Results for films with (11-20) faces that contain tellurium: ionisation energy, minimum direct gap, surface energy and electron affinity

The ionisation energy, minimum direct gap, surface energy and electron affinity in the following table are calculated values. They were obtained with PBEsol in Quantum ESPRESSO for 18 films with (11-20) faces that contain tellurium.

<table>
<tr><th>crystal</th><th>crystal structure</th><th>film</th><th>ionisation energy (eV)</th><th>minimum direct gap (eV)</th><th>surface energy (J/m²)</th><th>electron affinity (eV)</th></tr>
<tr><td>HgTe(11-20)</td><td>wurtzite</td><td>4.6 Å</td><td>5.17</td><td>1.633</td><td>0.126</td><td>3.537</td></tr>
<tr><td>CdHg4Te5(11-20)</td><td>R3m</td><td>4.6 Å</td><td>5.07</td><td>1.388</td><td>0.161</td><td>3.683</td></tr>
<tr><td>CdHg2Te3(11-20)</td><td>P3m1</td><td>4.6 Å</td><td>5.11</td><td>1.476</td><td>0.170</td><td>3.636</td></tr>
<tr><td>HgZnTe2(11-20)</td><td>R3m</td><td>4.4 Å</td><td>5.21</td><td>1.732</td><td>0.186</td><td>3.568</td></tr>
<tr><td>GaAuTeSe(11-20)</td><td>R3m</td><td>6.4 Å</td><td>4.95</td><td>0.327</td><td>0.214</td><td>4.627</td></tr>
<tr><td>ZnCd2Te3(11-20)</td><td>P3m1</td><td>4.5 Å</td><td>5.38</td><td>2.100</td><td>0.230</td><td>3.280</td></tr>
<tr><td>HgCdTe2(11-20)</td><td>R3m</td><td>6.9 Å</td><td>5.04</td><td>1.018</td><td>0.242</td><td>4.027</td></tr>
<tr><td>Cd4HgTe5(11-20)</td><td>R3m</td><td>9.2 Å</td><td>5.21</td><td>1.196</td><td>0.243</td><td>4.010</td></tr>
<tr><td>GeSnTeS(11-20)</td><td>R3m</td><td>4.1 Å</td><td>4.85</td><td>1.300</td><td>0.243</td><td>3.839</td></tr>
<tr><td>CdTe(11-20)</td><td>wurtzite</td><td>6.9 Å</td><td>5.47</td><td>1.826</td><td>0.254</td><td>3.647</td></tr>
<tr><td>Sn2TeSe(11-20)</td><td>R-3m</td><td>4.3 Å</td><td>4.77</td><td>1.125</td><td>0.256</td><td>3.748</td></tr>
<tr><td>Pb2TeSe(11-20)</td><td>R-3m</td><td>4.4 Å</td><td>4.75</td><td>1.328</td><td>0.268</td><td>3.492</td></tr>
<tr><td>GeSn2Te2Se(11-20)</td><td>P3m1</td><td>4.3 Å</td><td>4.64</td><td>0.867</td><td>0.269</td><td>3.880</td></tr>
<tr><td>Zn4HgTe5(11-20)</td><td>R3m</td><td>6.5 Å</td><td>5.15</td><td>1.465</td><td>0.299</td><td>3.717</td></tr>
<tr><td>Zn4CdTe2Se3(11-20)</td><td>R3m</td><td>6.2 Å</td><td>5.49</td><td>1.756</td><td>0.304</td><td>3.734</td></tr>
<tr><td>MgZnCd3Te5(11-20)</td><td>R3m</td><td>6.8 Å</td><td>5.33</td><td>1.697</td><td>0.306</td><td>3.632</td></tr>
<tr><td>Zn4TeSe2S(11-20)</td><td>P3m1</td><td>6.0 Å</td><td>5.73</td><td>2.211</td><td>0.333</td><td>3.521</td></tr>
<tr><td>MgTe(11-20)</td><td>wurtzite</td><td>11.4 Å</td><td>5.87</td><td>2.622</td><td>0.335</td><td>3.252</td></tr>
</table>

If you compare the minimum direct gap and the electron affinity column, you will see that a larger minimum direct gap mostly goes with a smaller electron affinity. One exception is Zn4CdTe2Se3(11-20), whose minimum direct gap of 1.756 eV is larger than the 1.328 eV of Pb2TeSe(11-20), whilst its electron affinity, 3.734 eV, is larger than 3.492 eV. Of all crystals in the table, GaAuTeSe(11-20) has the largest electron affinity (4.627 eV), and MgTe(11-20) has the smallest electron affinity (3.252 eV).